For 8 crystals that contain nitrogen, minimum direct gaps were calculated with r2SCAN, using the unnamed plane-wave code. The table gives the results. Structures come from an earlier relaxation with PBE+D3(BJ). Unlike the other columns, the mean atomic mass needs no calculation. The formula fixes it.

```
crystal  structure  minimum direct gap (eV)  mean atomic mass (u)
Ga3AlN4       Imm2                      2.2                 36.52
SiGeN2        P3m1                      1.7                 32.18
AlIn3N4       Imm2                      0.4                 53.43
Al3B5N8         Pm                      3.2                 15.44
AlB3N4       P-6m2                      3.6                 14.43
B4AsN3        Pmm2                      0.7                 20.02
AlB3N4        Imm2                      3.5                 14.43
B4PN3         Pmm2                      1.4                 14.53
```

AlB3N4 (P-6m2) has the largest minimum direct gap in the table, 3.6 eV. AlIn3N4 has the smallest, 0.4 eV. The table shows a tendency: a higher mean atomic mass goes mostly with a smaller minimum direct gap. The tendency does not always hold. For Ga3AlN4, the mean atomic mass is higher than for B4AsN3 (36.52 u against 20.02 u), and still its minimum direct gap is larger (2.2 eV against 0.7 eV). Mean minimum direct gap: 2.6 eV for the 5 crystals that contain aluminium, 1.3 eV for the others. AlB3N4 (P-6m2) and B4PN3 have nearly the same mean atomic mass, 14.43 u and 14.53 u. Their minimum direct gap differs clearly: 3.6 eV against 1.4 eV.